For 10 crystals that contain oxygen, the net spin moments per atom were calculated with PBEsol using Quantum ESPRESSO, and the results are collected in the table below. Before these calculations, all structures had been relaxed with LDA. Note on the mean atomic mass: it follows from the composition and is not an output of the calculations.

| crystal | structure | mean atomic mass (u) | net moment per atom (μB) |
|---|---|---|---|
| V2MnInO8 | C2/m | 33 | 0.33 |
| VO2 | I4_1/amd | 28 | 0.33 |
| Ca2TiMnO6 | P4/mmm | 28 | 0.30 |
| Sr2CaRu3O9 | Cmmm | 44 | 0.26 |
| La2TiVO6 | Fm-3m | 47 | 0.14 |
| HfTi2VO8 | Cmmm | 38 | 0.08 |
| CrPdSeO | Cm | 63 | 0.00 |
| BaMnSO2 | P4/mmm | 51 | 0.00 |
| CoNiO2 | Pmmm | 37 | 0.00 |
| SrMnSO2 | P4/mmm | 41 | 0.00 |

There is a broad tendency for a higher mean atomic mass to go with a smaller net spin moment per atom. For La2TiVO6 and CoNiO2 the pattern is reversed: La2TiVO6 has the higher mean atomic mass (47 u vs 37 u) but the larger net spin moment per atom (0.14 μB vs 0.00 μB). The 4 crystals that contain vanadium have a mean net spin moment per atom of 0.22 μB, compared with 0.09 μB for the rest.